In this table you will find 7 crystals that contain germanium. I computed their density and formation energy with PBE, running SIESTA 5.4.2.

```
crystal            density (g/cm³)  formation energy (eV/atom)
RuGe (CsCl type)            10.114                      −0.203
SiGe5N8 (Pm)                 4.747                      −0.219
TaNbSi2Ge2 (Cm)              8.351                      −0.297
Ti2Si3Ge (Aem2)              4.675                      −0.324
Co2NiPdSi3Ge (Pm)            6.943                      −0.394
Pt4Si3Ge (P2_1/m)           12.226                      −0.604
Zn4GeO5 (R3m)                5.271                      −1.398
```

The density ranges from 4.675 g/cm³ for Ti2Si3Ge up to 12.226 g/cm³ for Pt4Si3Ge. Knowing the density of a crystal in this table tells us little about its formation energy.